Below are 8 lithium interstitials. Their maximum atomic spin moment, maximum gap near the Fermi level and maximum shift of a host atom come from calculations with r2SCAN, run in the unnamed plane-wave code.

| crystal | crystal structure | defect | max. spin moment of an atom (μB) | max. gap near the Fermi level (eV) | max. shift of a host atom (Å) |
|---|---|---|---|---|---|
| Mg6NiO8 | Fm-3m | Li interstitial, cell of 61 atoms | 0.839 | 0.7 | 0.276 |
| Ti2AlCuO6 | R3 | Li interstitial, cell of 41 atoms | 0.425 | 0.7 | 0.368 |
| HfVO4 | P2_1 | Li interstitial, cell of 25 atoms | 1.148 | 1.1 | 0.106 |
| Y2Ti2O7 | Fd-3m | Li interstitial, cell of 45 atoms | 0.182 | 2.9 | 0.223 |
| BaAl2Se2S2 | Cccm | Li interstitial, cell of 43 atoms | 0.098 | 3.2 | 0.116 |
| La2Ti2O7 | Fd-3m | Li interstitial, cell of 45 atoms | 0.382 | 3.4 | 0.169 |
| Y2O3 | R-3c | Li interstitial, cell of 31 atoms | 0.078 | 4.0 | 0.344 |
| YScSi2O7 | C2 | Li interstitial, cell of 34 atoms | 0.357 | 5.4 | 0.355 |

For the maximum atomic spin moment, the two ends of the range are the Li interstitial in HfVO4 and the Li interstitial in Y2O3. The Li interstitial in HfVO4 sits at the top with 1.148 μB, and the Li interstitial in Y2O3 sits at the bottom with 0.078 μB. Compare the columns for maximum atomic spin moment and maximum gap near the Fermi level. Where the maximum atomic spin moment is larger, the maximum gap near the Fermi level is mostly smaller. The tendency does not hold everywhere. Take the Li interstitial in La2Ti2O7 and the Li interstitial in Y2Ti2O7. The maximum atomic spin moment of the Li interstitial in La2Ti2O7 is 0.382 μB and that of the Li interstitial in Y2Ti2O7 is 0.182 μB, so the Li interstitial in La2Ti2O7 has the larger maximum atomic spin moment. Even so, the maximum gap near the Fermi level of the Li interstitial in La2Ti2O7 is larger than that of the Li interstitial in Y2Ti2O7, 3.4 eV compared with 2.9 eV. Another exception is the Li interstitial in YScSi2O7 compared with the Li interstitial in BaAl2Se2S2. The Li interstitial in YScSi2O7 has the larger maximum atomic spin moment, 0.357 μB against 0.098 μB. Yet its maximum gap near the Fermi level is larger, 5.4 eV compared with 3.2 eV. The 3 crystals that contain yttrium have a mean maximum atomic spin moment of 0.206 μB. For the rest, the mean is 0.578 μB.